For 13 crystals that contain silicon I calculated the volume per atom, Young's modulus and bulk modulus with PET-OMAD-S, using UPET 0.3.1, and the following table sets out the results.

| crystal | structure | volume per atom (Å³) | Young's modulus (GPa) | bulk modulus (GPa) |
|---|---|---|---|---|
| Si4PbC5 | P3m1 | 11.73 | 313 | 183 |
| Zr2HfTiSi8 | Amm2 | 15.63 | 225 | 129 |
| ScVSiGe | P2_1 | 15.55 | 184 | 127 |
| Ti10SiGe5 | Amm2 | 15.56 | 181 | 130 |
| Pt6Si2Ge | Cmmm | 15.65 | 156 | 209 |
| IrRuMo2Si8 | Cmmm | 14.97 | 146 | 164 |
| Si3Ge2SnC2 | P3m1 | 16.74 | 143 | 105 |
| SiGe2 | Imm2 | 21.70 | 108 | 71 |
| Hf2Si4Ge3C3 | P3m1 | 17.21 | 84 | 109 |
| ZnSiSb2 | I-42d | 27.07 | 76 | 52 |
| SiSn2 | I4_1/amd | 22.90 | 65 | 65 |
| Si2SnO6 | C2 | 14.17 | 54 | 28 |
| SiGeSnPb5 | P222 | 35.06 | 34 | 37 |

On the whole, crystals with a higher bulk modulus also have a higher Young's modulus, though the rule is not strict. Compare Pt6Si2Ge and Zr2HfTiSi8. The bulk modulus is 209 GPa for Pt6Si2Ge and 129 GPa for Zr2HfTiSi8, the Young's modulus 156 GPa and 225 GPa. Here the crystal with the higher bulk modulus has the lower Young's modulus, contrary to the trend. Likewise, IrRuMo2Si8 has a higher bulk modulus than ScVSiGe, at 164 GPa compared with 127 GPa, while its Young's modulus, 146 GPa, is lower than that of ScVSiGe, which is 184 GPa. Among the 4 crystals that contain tin, the Young's modulus averages 74 GPa. Among the others it averages 164 GPa.